## Films with (11-20) faces compared by density of states near the Fermi level and work function

The density of states near the Fermi level and work function of 12 films with (11-20) faces were calculated with SIESTA 5.4.2 at the PW91 level and are collected in the table. Relaxation of the structures had been done with PBEsol ahead of these runs.

| crystal | crystal structure | film | DOS within 0.2 eV of the Fermi level (states/eV per atom) | work function (eV) |
|---|---|---|---|---|
| CoPtO2(11-20) | R-3m | 5.6 Å | 0.636 | 4.750 |
| ZrTi2C(11-20) | P6_3/mmc | 4.5 Å | 1.067 | 2.783 |
| FeMo2(11-20) | CdI2 type | 8.7 Å | 0.897 | 4.307 |
| ZrTiC(11-20) | R3m | 6.4 Å | 0.987 | 2.450 |
| PtTeSe(11-20) | P3m1 | 5.9 Å | 0.314 | 5.103 |
| IrMo(11-20) | WC type | 8.3 Å | 1.089 | 4.192 |
| TaNbN(11-20) | P3m1 | 7.7 Å | 0.608 | 3.120 |
| IrRu(11-20) | WC type | 8.1 Å | 1.524 | 4.532 |
| TaN(11-20) | WC type | 5.9 Å | 0.559 | 3.981 |
| Ni2Ge(11-20) | P6_3/mmc | 4.0 Å | 1.061 | 4.643 |
| NbN(11-20) | WC type | 4.4 Å | 0.844 | 3.468 |
| ZrV2CN2(11-20) | P3m1 | 7.6 Å | 0.504 | 3.109 |

The work function ranges from 2.450 eV for ZrTiC(11-20) to 5.103 eV for PtTeSe(11-20). In this table there is no clear relation between work function and density of states near the Fermi level.